# Computed mean nearest-neighbour distance and Young's modulus, crystals of space group Cm

For 11 crystals of space group Cm I calculated the mean nearest-neighbour distance and Young's modulus with PBEsol, using the unnamed plane-wave code. The results are in the table.

| crystal | mean nearest-neighbour distance (Å) | Young's modulus (GPa) |
|---|---|---|
| Li2MgSiSe3S | 2.30 | 41.14 |
| AlIn2BiAs2 | 2.58 | 61.93 |
| Cu2HgSiTeSeS2 | 2.31 | 65.92 |
| Zn3In3AsP2Te3 | 2.47 | 68.08 |
| AlGa2InSb2AsP | 2.49 | 83.69 |
| Al2GaIn3As3P3 | 2.47 | 89.33 |
| AlGaIn2AsP3 | 2.42 | 96.82 |
| Al4SbAsP2 | 2.41 | 99.20 |
| Si7Ge4Pb | 2.39 | 115.27 |
| Si2Ge | 2.37 | 142.63 |
| TaAg3Pt | 2.73 | 165.26 |

I get the highest Young's modulus for TaAg3Pt, at 165.26 GPa, and the lowest Young's modulus for Li2MgSiSe3S, at 41.14 GPa. In this set, knowing the Young's modulus of a crystal tells me little about its mean nearest-neighbour distance.